# Table: volume per atom and density for crystals of space group R3m that contain sulfur

We calculated the volume per atom and density of 15 crystals of space group R3m that contain sulfur with MACE-MPA-0+D3(BJ), using MACE. The table collects the results. Unlike the other columns, the mean atomic mass needs no calculation. The formula gives it.

| crystal | volume per atom (Å³) | mean atomic mass (u) | density (g/cm³) |
|---|---|---|---|
| GaInTeS | 26.90 | 86 | 5.312 |
| In2SeS | 28.72 | 85 | 4.924 |
| CuSiBiS | 22.48 | 83 | 6.143 |
| InTlS3 | 22.16 | 83 | 6.225 |
| WMoS4 | 17.58 | 68 | 6.422 |
| MgCdSeS | 25.66 | 62 | 4.009 |
| CuSiSbS | 21.31 | 61 | 4.782 |
| Mo2SeS3 | 18.20 | 61 | 5.582 |
| CdZnS2 | 22.25 | 60 | 4.514 |
| ZnIn2S4 | 22.68 | 60 | 4.427 |
| Mg2Zn3Se2S3 | 22.03 | 50 | 3.760 |
| CuSiAsS | 18.60 | 50 | 4.433 |
| ZnBe3Se3S | 17.67 | 45 | 4.244 |
| Rb2CdSeSO6 | 17.04 | 45 | 4.344 |
| CuSiPS | 17.28 | 39 | 3.716 |

- There is a trend here. As the mean atomic mass goes up, the volume per atom tends to go up too. Expect some exceptions.
- Here is a case that breaks the rule. WMoS4 has a mean atomic mass of 68 u, Mg2Zn3Se2S3 one of 50 u. So the mean atomic mass is higher for WMoS4. Its volume per atom is 17.58 Å³, though, and that is smaller than 22.03 Å³ for Mg2Zn3Se2S3.
- A further case is InTlS3 versus ZnIn2S4. InTlS3 has the higher mean atomic mass, 83 u compared with 60 u. Even so, its volume per atom is smaller. It comes to 22.16 Å³, while ZnIn2S4 has 22.68 Å³.
- Compare MgCdSeS and Mo2SeS3. Their mean atomic mass is nearly the same: 62 u and 61 u. Their volume per atom is clearly not: 25.66 Å³ and 18.20 Å³.